**On the maximum shift of a host atom, maximum gap near the Fermi level and defect formation energy of point defects in crystals that contain carbon**

The table that follows gives calculated values of maximum shift of a host atom, maximum gap near the Fermi level and defect formation energy for 11 point defects in crystals that contain carbon. All calculations were run in GPAW with PBEsol.

```
crystal    crystal structure                                                                         defect  max. shift of a host atom (Å)  max. gap near the Fermi level (eV)  defect formation energy (eV)
TiSiC2                P6_3mc                                                   Si vacancy, cell of 31 atoms                          1.863                                0.62                          5.06
Si5SnC6                   Cm                                     Si vacancy (site 3 of 5), cell of 23 atoms                          0.832                                2.06                          6.80
SiSnC2                  P3m1                                                   Si vacancy, cell of 35 atoms                          0.380                                1.77                          7.25
Si4SnC5                 P3m1                                     Si vacancy (site 2 of 4), cell of 39 atoms                          0.305                                0.35                          6.94
In2CS                    R3m                                                    S vacancy, cell of 27 atoms                          0.293                                0.30                          2.39
GeC                    P-6m2                                             C-on-Ge antisite, cell of 36 atoms                          0.291                                0.30                          1.26
Si2SnC3                 P3m1                               C-on-Si antisite (site 2 of 2), cell of 54 atoms                          0.221                                0.61                          4.60
SiC                    I-4m2      C-on-Si antisite, +1% biaxial strain in the (001) plane, cell of 32 atoms                          0.221                                1.09                          4.12
SiSn3C4                P-43m                                            Si-on-Sn antisite, cell of 32 atoms                          0.213                                1.50                         -1.54
SiC3                     R3m  C-on-Si antisite, −0.75% biaxial strain in the (0001) plane, cell of 28 atoms                          0.203                                1.47                         -0.53
SiGeSn2C4              P-4m2                                            Si-on-Ge antisite, cell of 32 atoms                          0.076                                1.16                         -1.12
```

Crystals with a higher defect formation energy tend to have a larger maximum shift of a host atom as well. A comparison of the Si vacancy in SiSnC2 with the Si vacancy in TiSiC2 runs the other way. With 7.25 eV against 5.06 eV, the defect formation energy of the Si vacancy in SiSnC2 is higher, while its maximum shift of a host atom, 0.380 Å against 1.863 Å, is smaller. Of the crystals listed, the Si vacancy in TiSiC2 has the largest maximum shift of a host atom, at 1.863 Å, and the Si-on-Ge antisite in SiGeSn2C4 the smallest, at 0.076 Å.